**Films that contain bismuth: surface energy and band gap**

The following table gives calculated surface energy and band gap for 9 films that contain bismuth. The calculations used PBE and were carried out with GPAW with local orbitals.

| crystal | crystal structure | film | surface energy (J/m²) | band gap (eV) |
|---|---|---|---|---|
| Bi2SeO2(100) | I4/mmm | 3.9 Å | 0.512 | 1.410 |
| AlGaBiSb(11-20) | R3m | 4.5 Å | 0.359 | 1.058 |
| BiSb3Te5Se(010) | Cm | 8.5 Å | 0.337 | 0.840 |
| CaMg2Bi2(11-20) | P-3m1 | 7.2 Å | 0.576 | 0.403 |
| Ga2BiSb(11-20) | R3m | 9.0 Å | 0.384 | 0.372 |
| BiSb(010) | P2_1/m | 11.2 Å | 0.415 | 0.190 |
| NaBi(101) | P4/mmm | 16.9 Å | 0.284 | 0.000 |
| CuAuSnBi(11-20) | P3m1 | 6.7 Å | 0.697 | 0.000 |
| TlBi(110) | zinc blende | 12.4 Å | 0.232 | 0.000 |

Values of the surface energy lie between 0.232 J/m², for TlBi(110), and 0.697 J/m², for CuAuSnBi(11-20). In this table, the surface energy and the band gap show no clear relation.